Here are 10 cadmium-doped crystals with their maximum atomic spin moment, distance to the site's neighbours and maximum gap near the Fermi level, calculated with r2SCAN using the unnamed code.

```json
[
  {"crystal": "GaInS2", "crystal structure": "–", "defect": "Cd-doped, sheet, cell of 36 atoms", "max. spin moment of an atom (μB)": 0.079, "mean distance to neighbours (Å)": 2.630, "max. gap near the Fermi level (eV)": 1.48},
  {"crystal": "YCuO2", "crystal structure": "R-3m", "defect": "Cd-doped, cell of 28 atoms", "max. spin moment of an atom (μB)": 0.124, "mean distance to neighbours (Å)": 2.196, "max. gap near the Fermi level (eV)": 1.37},
  {"crystal": "MgGa2SiN4", "crystal structure": "I-42m", "defect": "Cd-doped, cell of 40 atoms", "max. spin moment of an atom (μB)": 0.128, "mean distance to neighbours (Å)": 2.176, "max. gap near the Fermi level (eV)": 2.85},
  {"crystal": "YGaO3", "crystal structure": "P6_3cm", "defect": "Cd-doped, cell of 30 atoms", "max. spin moment of an atom (μB)": 0.190, "mean distance to neighbours (Å)": 2.183, "max. gap near the Fermi level (eV)": 3.20},
  {"crystal": "Li2S", "crystal structure": "antifluorite", "defect": "Cd-doped, cell of 48 atoms", "max. spin moment of an atom (μB)": 0.194, "mean distance to neighbours (Å)": 2.716, "max. gap near the Fermi level (eV)": 3.09},
  {"crystal": "Sc2O3", "crystal structure": "C2/m", "defect": "Cd-doped, cell of 45 atoms", "max. spin moment of an atom (μB)": 0.222, "mean distance to neighbours (Å)": 2.266, "max. gap near the Fermi level (eV)": 3.85},
  {"crystal": "ScGaO3", "crystal structure": "Cm", "defect": "Cd-doped, cell of 30 atoms", "max. spin moment of an atom (μB)": 0.226, "mean distance to neighbours (Å)": 2.307, "max. gap near the Fermi level (eV)": 3.24},
  {"crystal": "HfO2", "crystal structure": "P2_1/c", "defect": "Cd-doped, cell of 24 atoms", "max. spin moment of an atom (μB)": 0.476, "mean distance to neighbours (Å)": 2.276, "max. gap near the Fermi level (eV)": 4.30},
  {"crystal": "ZrO2", "crystal structure": "P2_1/c", "defect": "Cd-doped, cell of 24 atoms", "max. spin moment of an atom (μB)": 0.506, "mean distance to neighbours (Å)": 2.282, "max. gap near the Fermi level (eV)": 3.75},
  {"crystal": "SrAl4O7", "crystal structure": "C2/c", "defect": "Cd-doped, cell of 48 atoms", "max. spin moment of an atom (μB)": 0.529, "mean distance to neighbours (Å)": 2.148, "max. gap near the Fermi level (eV)": 3.48}
]
```

The largest maximum gap near the Fermi level belongs to Cd-doped HfO2 (4.30 eV), while Cd-doped YCuO2 has the smallest (1.37 eV). Broadly speaking, a crystal with a larger maximum gap near the Fermi level also has a larger maximum atomic spin moment, but the pattern is not strict. Against this, Cd-doped Sc2O3 has a larger maximum gap near the Fermi level than Cd-doped SrAl4O7 (3.85 eV against 3.48 eV), while its maximum atomic spin moment is smaller: 0.222 μB against 0.529 μB. Taking the 7 crystals that contain oxygen, the mean maximum gap near the Fermi level is 3.31 eV, against 2.47 eV for the rest.